Crystals that contain arsenic: calculated minimum direct gap and mean nearest-neighbour distance

This table gathers calculated values of minimum direct gap and mean nearest-neighbour distance for 9 crystals that contain arsenic. The calculations used PW91 and were run in Quantum ESPRESSO 7.5.

| crystal | minimum direct gap (eV) | mean nearest-neighbour distance (Å) |
|---|---|---|
| CsSr2AsCl2 (P-6m2) | 0.6 | 3.23 |
| BaLiAs (P-6m2) | 0.6 | 2.91 |
| MgSnAs2 (I-42d) | 0.4 | 2.64 |
| AlAs (wurtzite) | 1.7 | 2.48 |
| MgSiAs2 (I-42d) | 1.3 | 2.45 |
| Ga2AsP (P-4m2) | 0.8 | 2.42 |
| Al3AsP2 (P3m1) | 2.3 | 2.40 |
| BAs (zinc blende) | 3.3 | 2.09 |
| BAs (wurtzite) | 2.1 | 2.08 |

At the two ends of the minimum direct gap range sit BAs (zinc blende), with 3.3 eV, and MgSnAs2, with 0.4 eV. As a general tendency, the mean nearest-neighbour distance is smaller in crystals whose minimum direct gap is larger. An exception appears for AlAs and Ga2AsP, where AlAs has the larger minimum direct gap (1.7 eV against 0.8 eV) but a larger mean nearest-neighbour distance (2.48 Å against 2.42 Å).